# Results for crystals of two elements: shear modulus and density

Calculations with rev-vdW-DF2 in VASP were carried out for 9 crystals of two elements. The table gives the resulting shear modulus and density.

```
crystal  structure  shear modulus (GPa)  density (g/cm³)
RuSe2     P6_3/mmc                   17              7.1
GaTe           R3m                   16              5.3
TiSe2       P6_3mc                   20              5.2
RuS2      P6_3/mmc                   22              5.2
BSb          P-6m2                   29              4.8
BAs          P-6m2                   39              3.9
BN           P-6m2                   96              2.3
BP           P-6m2                   47              2.2
HC           P-3m1                   67              1.7
```

There is a general tendency for the shear modulus to be lower in crystals with a higher density. Not every pair follows the trend, however. RuSe2 has a higher density than GaTe, with 7.1 g/cm³ compared with 5.3 g/cm³, but its shear modulus of 17 GPa is higher than the 16 GPa of GaTe. Dividing the table into the 4 crystals that contain boron and the remainder gives mean shear moduli of 53 GPa and 28 GPa, respectively.